The band gaps of 8 crystals that contain oxygen were calculated with PBEsol, using Quantum ESPRESSO, and are given in the table. The input structures are PBE relaxed structures. The mean atomic mass is fixed by the formula and is not a result of the runs.

```
crystal           structure  band gap (eV)  mean atomic mass (u)
CrReW2O12            I4/mmm            0.0                 49.87
AlGaO3     cubic perovskite            0.0                 28.94
Ru3WO8                 Cmmm            0.0                 51.25
La2CoO4              I4/mmm            0.0                 57.25
GeO2                 P3_221            3.2                 34.88
ZrHfO4               P4/mmm            3.3                 55.62
HfO2               P4_2/mnm            3.8                 70.16
Al2O3                I4/mmm            4.2                 20.39
```

Here mean atomic mass says little about band gap.